# Crystals that contain tungsten: minimum optical phonon frequency and mean nearest-neighbour distance

This table gathers calculated minimum optical phonon frequency and mean nearest-neighbour distance for 18 crystals that contain tungsten. The calculations were done in SevenNet 0.13.0 with SevenNet-0. The column with the mean atomic mass needs no calculation, since the formula fixes it.

| crystal | structure | mean atomic mass (u) | min. optical phonon at Γ (cm⁻¹) | mean nearest-neighbour distance (Å) |
|---|---|---|---|---|
| EuHfAgWO6 | F-43m | 71.8 | -170.8 | 2.18 |
| WS3 | ReO3 type | 70.0 | -139.6 | 2.33 |
| WSnO5 | I4mm | 54.6 | -131.6 | 1.89 |
| CrWMo2N4 | P-3m1 | 60.5 | -74.0 | 2.14 |
| CoNi3W8 | Pm-3m | 142.1 | -60.7 | 2.49 |
| Ni2W2CS | Pmn2_1 | 88.2 | -59.7 | 2.06 |
| Nb2W2C3 | I4/mmm | 84.2 | -55.0 | 2.16 |
| Nb2W3 | I4/mmm | 147.5 | 42.4 | 2.78 |
| Ta2Ru9W | P4/mmm | 121.3 | 43.9 | 2.71 |
| TaWMo2 | Cmm2 | 139.2 | 50.6 | 2.70 |
| Ti2Co5NiW2 | P4/mmm | 81.7 | 55.4 | 2.52 |
| W3MoSi7Ge | I4mm | 76.4 | 65.8 | 2.62 |
| Zr3WSi2Ge2 | Pm | 82.4 | 67.8 | 2.62 |
| NbW3Si7Ge | Imm2 | 76.1 | 72.3 | 2.62 |
| MnFe4W | P6_3mc | 77.0 | 72.9 | 2.42 |
| TiTaW2 | F-43m | 149.1 | 81.6 | 2.78 |
| VWSiN | Pmm2 | 69.2 | 87.9 | 2.22 |
| V3W | Fm-3m | 84.2 | 130.3 | 2.64 |

The mean atomic mass and the mean nearest-neighbour distance mostly rise together here. The tendency does not hold everywhere. Compare Ni2W2CS and NbW3Si7Ge: the mean atomic mass is 88.2 u for Ni2W2CS and 76.1 u for NbW3Si7Ge, while the mean nearest-neighbour distance is 2.06 Å for Ni2W2CS and 2.62 Å for NbW3Si7Ge, so the mean nearest-neighbour distance of Ni2W2CS is smaller. A similar exception appears for CoNi3W8 and V3W. Here the mean atomic mass of CoNi3W8 is higher, 142.1 u against 84.2 u for V3W, but the mean nearest-neighbour distance of CoNi3W8 is smaller: 2.49 Å compared with 2.64 Å. A short word on reading the phonon frequencies below: where a value is negative, the frequency is in fact imaginary, which means the structure is unstable in this form. Not every crystal in this set is necessarily one that can be made. Calculations like these do not settle that question, and some of the entries exist only on paper.